Using VASP 6.6.1 with PBEsol, I calculated the mean nearest-neighbour distance, density of states near the Fermi level, formation energy and Fermi velocity of 14 crystals of three elements, as listed below.

\begin{tabular}{lrrrr}
\hline
crystal & mean nearest-neighbour distance (Å) & DOS within 0.2 eV of the Fermi level (states/eV per atom) & formation energy (eV/atom) & mean Fermi velocity (×10⁵ m/s) \\
\hline
AlHgO2 (R-3m) & 2.142 & 0.379 & -1.863 & 3.623 \\
NbGaO2 (R-3m) & 2.121 & 0.356 & -1.810 & 5.594 \\
TiNbN2 (R-3m) & 2.127 & 0.418 & -1.598 & 7.406 \\
HfTiC (R3m) & 2.156 & 0.575 & -0.696 & 3.266 \\
VCoSi2 (P4/mmm) & 2.477 & 0.825 & -0.440 & 1.987 \\
Zr2ZnPd (Heusler) & 2.866 & 1.379 & -0.375 & 2.753 \\
NbCuP2 (R-3m) & 2.494 & 0.379 & -0.218 & 4.581 \\
V2WMo (Heusler) & 2.636 & 0.690 & -0.103 & 6.349 \\
InAgAu (R3m) & 2.861 & 0.321 & -0.014 & 9.813 \\
GaNi2Ru (Heusler) & 2.501 & 1.423 & -0.009 & 1.512 \\
TaAl2Cu (I4/mmm) & 2.672 & 1.135 & -0.003 & 2.709 \\
WMoSi (P3m1) & 2.621 & 0.783 & 0.148 & 3.315 \\
AgRhRu2 (P3m1) & 2.613 & 1.067 & 0.155 & 3.638 \\
CoSiC (half-Heusler) & 2.148 & 0.433 & 0.743 & 5.166 \\
\hline
\end{tabular}

Crystals with a higher Fermi velocity mostly had a lower density of states near the Fermi level. One exception was V2WMo: its Fermi velocity was higher than that of AlHgO2 (6.349 ×10⁵ m/s against 3.623 ×10⁵ m/s), yet its density of states near the Fermi level was higher (0.690 states/eV per atom against 0.379 states/eV per atom). The density of states near the Fermi level ranged from 0.321 states/eV per atom for InAgAu up to 1.423 states/eV per atom for GaNi2Ru. AlHgO2 and AgRhRu2 had nearly the same Fermi velocity (3.623 ×10⁵ m/s and 3.638 ×10⁵ m/s) but clearly different density of states near the Fermi level: 0.379 states/eV per atom against 1.067 states/eV per atom.